## Values of density, formation energy and volume per atom in crystals of space group C222

The table lists the density, formation energy and volume per atom of 16 crystals of space group C222, calculated with r2SCAN in VASP 6.6.1.

```
crystal       density (g/cm³)  formation energy (eV/atom)  volume per atom (Å³)
Si11Sn                    3.6                        0.47                  16.3
In8CuAg3                  8.3                       -0.03                  21.7
V2H                       5.9                       -0.19                   9.7
Al8Cu2PtRu                5.9                       -0.39                  15.1
Ga2InN3                   6.4                       -0.44                  12.7
ZrTi2TaSi8                5.6                       -0.48                  14.8
TaNb3Si8                  6.5                       -0.48                  14.6
ZnCd3PbTe4Se              5.7                       -0.50                  34.7
Al6SbAs4P                 3.6                       -0.57                  23.4
Sc4GeSnTe8                5.5                       -0.97                  30.2
ZrTi3Se8                  5.0                       -1.18                  24.1
ZrTi3S8                   3.2                       -1.42                  21.1
Ge2SnO6                   3.6                       -1.61                  18.4
Ti2SnO6                   2.7                       -2.61                  20.9
Zn2BeF6                   2.5                       -2.76                  18.5
ZrTi3O8                   4.1                       -3.45                  12.2
```

In8CuAg3 marks the upper end of the density range with 8.3 g/cm³, and Zn2BeF6 the lower end with 2.5 g/cm³. Crystals with a higher density tend to have a higher formation energy as well. Compare ZnCd3PbTe4Se and Si11Sn: density 5.7 g/cm³ and 3.6 g/cm³, formation energy -0.50 eV/atom and 0.47 eV/atom. Despite the higher density, ZnCd3PbTe4Se has the lower formation energy.